# Results for films that contain strontium, ionisation energy and band gap

The table lists 8 films that contain strontium. For each, the ionisation energy and band gap come from HSE06@PBE calculations run in GPAW. The structures used here were relaxed beforehand with r2SCAN.

```json
[
  {"crystal": "SrF2(110)", "crystal structure": "fluorite", "film": "12.2 Å", "ionisation energy (eV)": 8.26, "band gap (eV)": 7.470},
  {"crystal": "SrCl2(100)", "crystal structure": "Pnnm", "film": "6.6 Å", "ionisation energy (eV)": 8.47, "band gap (eV)": 6.405},
  {"crystal": "Sr2SeS(110)", "crystal structure": "P4/mmm", "film": "6.2 Å", "ionisation energy (eV)": 5.24, "band gap (eV)": 3.684},
  {"crystal": "SrS(110)", "crystal structure": "rock salt", "film": "8.5 Å", "ionisation energy (eV)": 4.89, "band gap (eV)": 3.140},
  {"crystal": "SrBi2O6(11-20)", "crystal structure": "P-31m", "film": "8.4 Å", "ionisation energy (eV)": 8.25, "band gap (eV)": 2.304},
  {"crystal": "SrAgSF(100)", "crystal structure": "P4/nmm", "film": "4.0 Å", "ionisation energy (eV)": 5.38, "band gap (eV)": 2.271},
  {"crystal": "Sr3P4(010)", "crystal structure": "Fdd2", "film": "8.6 Å", "ionisation energy (eV)": 3.52, "band gap (eV)": 1.689},
  {"crystal": "Sr3As4(010)", "crystal structure": "Fdd2", "film": "8.9 Å", "ionisation energy (eV)": 3.62, "band gap (eV)": 1.238}
]
```

Crystals with a higher ionisation energy mostly have a larger band gap as well, though not without exceptions. An exception is SrBi2O6(11-20): its ionisation energy is higher than that of Sr2SeS(110) (8.25 eV against 5.24 eV), yet its band gap is smaller (2.304 eV against 3.684 eV). SrF2(110) and SrBi2O6(11-20) show that a similar ionisation energy need not mean a similar band gap: 8.26 eV and 8.25 eV, but 7.470 eV and 2.304 eV. SrF2(110) has the largest band gap in the table (7.470 eV). The smallest band gap belongs to Sr3As4(010) (1.238 eV).